The table below collects the formation energy, volume per atom and band gap for 11 crystals of space group Imma that contain oxygen, computed with PBEsol in the unnamed plane-wave code. As for the mean atomic mass, that's read straight off the formula rather than computed.

| crystal | formation energy (eV/atom) | volume per atom (Å³) | mean atomic mass (u) | band gap (eV) |
|---|---|---|---|---|
| CsWSbO6 | -1.9777 | 15.26 | 59.4 | 2.794 |
| BaHfSn2O7 | -2.3619 | 13.27 | 60.5 | 2.220 |
| SrSnO3 | -2.3180 | 13.24 | 50.9 | 1.906 |
| LuYZr2O7 | -3.5085 | 12.74 | 50.8 | 2.433 |
| LuScZr2O7 | -3.3946 | 12.24 | 46.8 | 1.958 |
| Nb2ZnCdO7 | -2.1104 | 12.24 | 43.2 | 1.705 |
| BaHfV2O7 | -2.7213 | 11.94 | 48.2 | 0.000 |
| BaHfCr2O7 | -2.4461 | 11.70 | 48.3 | 0.000 |
| CaRuO3 | -1.8790 | 11.22 | 37.8 | 0.000 |
| NiCuO4 | -0.4345 | 10.61 | 31.0 | 0.000 |
| LiMn2O4 | -1.7219 | 9.53 | 25.8 | 0.000 |

There's a trend here: go to a larger band gap and the volume per atom tends to be larger too. Not every pair fits. With 2.433 eV, LuYZr2O7 has a larger band gap than BaHfSn2O7 (2.220 eV), and still its volume per atom of 12.74 Å³ is smaller than that of BaHfSn2O7, 13.27 Å³.